We calculated the mean nearest-neighbour distance and minimum optical phonon frequency of 13 crystals that contain silver with MACE-MPA-0, using MACE 0.3.16, and collected the results in the table below.

```
crystal              mean nearest-neighbour distance (Å)  min. optical phonon at Γ (cm⁻¹)
CsAgGe2Cl6 (P4/mmm)                               2.7720                           -114.5
Al3CuAg (P3m1)                                    2.5234                             77.1
AgSi3 (P6_3/mmc)                                  2.6610                            -58.7
Ag2Sb2Te3S3 (Cm)                                  2.5935                            -26.4
In2NiAg (P2/m)                                    2.6974                             38.2
Li4AlAgPd2 (R-3m)                                 2.5875                             64.3
Al2Cu3Ag3 (R-3m)                                  2.6162                             45.7
InCoAgPd3 (P3m1)                                  2.6978                             71.1
LiAgSiO3 (Pmm2)                                   1.7904                             44.5
Ni3Ag3Sn2 (P-4m2)                                 2.7067                             26.4
Cs2GaAgCl6 (P-3m1)                                2.6984                             31.0
AgAuPdSn (R-3m)                                   2.8639                             26.9
InAgAu2 (F-43m)                                   2.9110                             79.2
```

The minimum optical phonon frequency does not follow the mean nearest-neighbour distance in any obvious way here. Looking at the minimum optical phonon frequency, InAgAu2 comes out on top with 79.2 cm⁻¹, and CsAgGe2Cl6 comes last with -114.5 cm⁻¹. The phonon frequencies are listed with imaginary values shown as negative numbers. Any such value tells us the structure isn't stable in this form.